My calculations with PET-OMat-S+D3(BJ) in UPET 0.3.1 gave the distance to the site's neighbours and change in volume per atom of the 11 point defects in crystals that contain arsenic shown in the table.

```
crystal,crystal structure,defect,mean distance to neighbours (Å),change in volume (%)
Cd2Si2As3P,C2,"Se-doped, cell of 32 atoms",2.591,1.32
As2S3,C2/m,"Si-doped, cell of 30 atoms",2.332,-1.16
KHgAs,P6_3/mmc,25% Sn,2.779,4.81
Al3SbAsP,P3m1,"Sn-doped, cell of 24 atoms",2.592,3.19
Sb2AsS2,C2/m,"C-doped, cell of 30 atoms",2.099,-2.01
Ga3CuAs2Te2,P-4m2,"S-doped, cell of 32 atoms",2.502,0.04
BAs,zinc blende,"Ge-doped, cell of 32 atoms",2.070,0.17
AlGa2SbAs2,Cm,"Bi-doped, cell of 36 atoms",2.692,0.57
AlGaAsP,Fmm2,25% Ni,2.280,-2.49
GaAs,zinc blende,"S-doped, cell of 32 atoms",2.481,-0.16
GaIn2AsP2,Cm,"Pb-doped, cell of 36 atoms",2.663,0.88
```

At the top of the range for change in volume per atom is KHgAs with 25% Sn with 4.81 %, and at the bottom is AlGaAsP with 25% Ni with −2.49 %. Crystals with a larger change in volume per atom mostly have a larger distance to the site's neighbours as well, though this is a tendency and not a strict rule. An example that breaks the pattern is Ge-doped BAs compared with Si-doped As2S3. Its change in volume per atom (0.17 %) is larger than that of Si-doped As2S3 (−1.16 %), and still its distance to the site's neighbours (2.070 Å) is smaller than the 2.332 Å of Si-doped As2S3.